### Values of band gap and effective electron mass across crystals of three elements

Calculations with GLLB-SC in GPAW give the band gap and effective electron mass of 6 crystals of three elements, collected in the table. Before the calculations, each crystal structure was relaxed with r2SCAN. Mean atomic masses follow from the composition and are not outputs of the calculations.

| crystal | mean atomic mass (u) | band gap (eV) | electron mass (mₑ) |
|---|---|---|---|
| Si2GeO6 (C2/c) | 25 | 6.5 | 0.6 |
| SiGeO4 (Cmmm) | 27 | 5.5 | 0.4 |
| Si3Ge3N8 (C2) | 30 | 4.8 | 0.4 |
| CaHgF4 (P4/nmm) | 53 | 4.6 | 0.7 |
| CdHgS2 (Cm) | 94 | 1.1 | 0.1 |
| CdPbTe2 (I4/mcm) | 144 | 0.8 | 0.2 |

With 6.5 eV, Si2GeO6 shows the largest band gap. CdPbTe2 shows the smallest, with 0.8 eV. The order by mean atomic mass is the exact inverse of the order by band gap, without exception. The mean band gap is 5.6 eV among the 3 crystals that contain germanium and 2.2 eV among the others.